**Overview of the bulk modulus and lattice parameter a of crystals of the Cu3Au type**

The table below lists the bulk modulus and lattice parameter a of 18 crystals of the Cu3Au type, which I calculated with r2SCAN in VASP. The mean atomic mass in the table is not a result of the calculations but follows directly from the chemical formula.

```
crystal  bulk modulus (GPa)  a (Å)  mean atomic mass (u)
Mn3Fe                 311.2   3.46                 55.16
CoNi3                 225.4   3.49                 58.75
NiCu3                 178.6   3.55                 62.33
TaCo3                 269.3   3.60                 89.44
Cu3Pd                 166.9   3.68                 74.26
Ni3Sn                 185.6   3.69                 73.70
Cu3Au                 163.4   3.74                 96.90
Ru3Sb                 252.7   3.92                106.24
Pt3Ge                 229.8   3.94                164.47
AuPd3                 178.3   3.97                129.06
Pt3Sn                 223.4   4.03                175.99
ZrAl3                 111.6   4.08                 43.04
MnAg3                 100.3   4.09                 94.64
Cd3Ni                  93.1   4.13                 98.98
Mn3Pb                  64.5   4.18                 93.00
YIn3                   60.5   4.62                108.34
CeSn3                  67.8   4.69                124.06
CaTl3                  36.4   4.83                163.30
```

There is a general tendency for the bulk modulus to be lower when the lattice parameter a is larger. The tendency does not hold for Ru3Sb and NiCu3. The lattice parameter a of Ru3Sb is larger (3.92 Å, against 3.55 Å for NiCu3). Its bulk modulus is higher (252.7 GPa, against 178.6 GPa). Likewise, Pt3Ge does not follow the trend when compared with Cu3Pd. With a lattice parameter a of 3.94 Å, Pt3Ge exceeds the 3.68 Å of Cu3Pd, while its bulk modulus (229.8 GPa) is higher than the 166.9 GPa found for Cu3Pd. The lattice parameter a of Pt3Sn (4.03 Å) is close to that of ZrAl3 (4.08 Å), whereas the bulk modulus is 223.4 GPa for Pt3Sn and 111.6 GPa for ZrAl3.